This section reports mean nearest-neighbour distance, density and formation energy of 14 crystals that contain nickel, computed with HSE06 in the unnamed code. Unlike the other columns, the mean atomic mass is obtained from the formula and not computed.

```
crystal              mean nearest-neighbour distance (Å)  density (g/cm³)  formation energy (eV/atom)  mean atomic mass (u)
Nb3Ni (Pm-3n)                                       2.60             8.68                       -0.03                 84.35
Ni4W (I4/m)                                         2.50            12.31                        0.06                 83.72
GaNi4Sn2Sb (I4/mmm)                                 2.49             8.16                        0.06                 82.96
Ni4CuSn2Sb (I4/mmm)                                 2.52             8.33                        0.16                 82.19
Ni8W (I4/mmm)                                       2.47            11.04                        0.14                 72.60
InNi4Ge3 (Im-3m)                                    2.58             8.94                       -0.07                 70.94
La2NiS4 (I4/mmm)                                    2.52             5.10                       -1.91                 66.39
NiCu7 (Fm-3m)                                       2.55             8.91                        0.03                 62.94
NbV5Ni2 (P-4m2)                                     2.39             7.46                       -0.08                 58.13
BaSrNi2S6 (P-6m2)                                   2.46             4.22                       -0.98                 53.47
Ni5PdC2 (C2)                                        1.88             8.65                        0.14                 52.99
V3Ni (Pm-3n)                                        2.37             7.16                       -0.13                 52.88
ZrNiO3 (R-3)                                        2.04             5.77                       -2.64                 39.58
NiO (R-3m)                                          2.09             6.82                       -1.49                 37.35
```

In this table the mean nearest-neighbour distance is largest for Nb3Ni and smallest for Ni5PdC2, with values of 2.60 Å and 1.88 Å. Crystals with a larger mean nearest-neighbour distance tend to have a higher mean atomic mass as well, though not in every case. InNi4Ge3 and Ni4W do not follow this tendency. InNi4Ge3 has the larger mean nearest-neighbour distance (2.58 Å against 2.50 Å), but its mean atomic mass (70.94 u) is lower than that of Ni4W (83.72 u). Another case: with mean nearest-neighbour distance values of 2.55 Å for NiCu7 and 2.49 Å for GaNi4Sn2Sb, NiCu7 has the larger mean nearest-neighbour distance, while its mean atomic mass of 62.94 u is lower than the value of 82.96 u found for GaNi4Sn2Sb. Ni8W (mean nearest-neighbour distance 2.47 Å) and BaSrNi2S6 (mean nearest-neighbour distance 2.46 Å) are nearly matched in mean nearest-neighbour distance. Their mean atomic masses, 72.60 u and 53.47 u, are not.

Calculations of this type do not show that all of these crystals can be made. Some have not been made and exist only on paper.